## A table of net spin moment per atom and mean nearest-neighbour distance for crystals of three elements

The values in the table below are the net spin moment per atom and mean nearest-neighbour distance of 14 crystals of three elements, calculated with BEEF-vdW using VASP.

| crystal | structure | net moment per atom (μB) | mean nearest-neighbour distance (Å) |
|---|---|---|---|
| Fe2PdPt5 | I4/mmm | 1.1 | 2.78 |
| MnFe2Pt5 | I4/mmm | 1.5 | 2.76 |
| Fe2CoPt5 | I4/mmm | 1.3 | 2.74 |
| MnGa4Ir3 | Im-3m | 0.1 | 2.63 |
| TiAlCu | Imma | 0.4 | 2.63 |
| Ga4CoIr3 | Im-3m | 0.1 | 2.63 |
| InFeCo2 | Heusler | 1.3 | 2.60 |
| AlFe2Sn | Heusler | 0.1 | 2.60 |
| GaFeCo2 | Heusler | 1.3 | 2.48 |
| Fe2CoGe | F-43m | 1.3 | 2.48 |
| Ti3CrN4 | Pm-3m | 0.3 | 2.12 |
| TiCr3N4 | Pm-3m | 1.0 | 2.10 |
| TiCrN2 | P4/mmm | 0.6 | 2.10 |
| CoSnO3 | R-3 | 0.6 | 2.07 |

The mean nearest-neighbour distance ranges from 2.07 Å for CoSnO3 up to 2.78 Å for Fe2PdPt5. As far as this table goes, the net spin moment per atom shows no clear dependence on the mean nearest-neighbour distance. With a mean nearest-neighbour distance of 2.12 Å, Ti3CrN4 is almost level with TiCr3N4 at 2.10 Å, but the net spin moment per atom is 0.3 μB for Ti3CrN4 and 1.0 μB for TiCr3N4.